**Calculated Debye temperature, elastic constant C11, minimum optical phonon frequency and isotopically pure lattice thermal conductivity at 300 K of crystals of space group P-4m2**

The values below are Debye temperature, elastic constant C11, minimum optical phonon frequency and isotopically pure lattice thermal conductivity at 300 K of 9 crystals of space group P-4m2, computed with PET-MAD-S 1.6 as implemented in UPET.

| crystal | elastic Debye temperature (K) | C11 (GPa) | min. optical phonon at Γ (cm⁻¹) | lattice thermal conductivity at 300 K, single isotopes (W/(m K)) |
|---|---|---|---|---|
| Si3Ge | 490.25 | 160 | 138.75 | 94.2 |
| InBN2 | 612.54 | 387 | 244.41 | 30.8 |
| GaAlP2 | 467.33 | 153 | 125.43 | 50.1 |
| AlInAs2 | 289.72 | 111 | 76.83 | 25.6 |
| CdZnS2 | 267.59 | 103 | 68.94 | 14.3 |
| TiSnC2 | 453.38 | 264 | 183.36 | 84.1 |
| MgZnSe2 | 266.45 | 91 | 78.67 | 18.4 |
| ScInN2 | 417.64 | 231 | 166.55 | 63.2 |
| YGaN2 | 389.09 | 236 | 178.02 | 30.5 |

The minimum optical phonon frequency ranges from 68.94 cm⁻¹ for CdZnS2 to 244.41 cm⁻¹ for InBN2. In this table, minimum optical phonon frequency and elastic constant C11 tend to rise together. MgZnSe2 has a higher minimum optical phonon frequency than AlInAs2 (78.67 cm⁻¹ against 76.83 cm⁻¹), yet its elastic constant C11 is lower: 91 GPa against 111 GPa. The mean minimum optical phonon frequency is 196.33 cm⁻¹ among the 3 crystals that contain nitrogen and 112.00 cm⁻¹ among the others.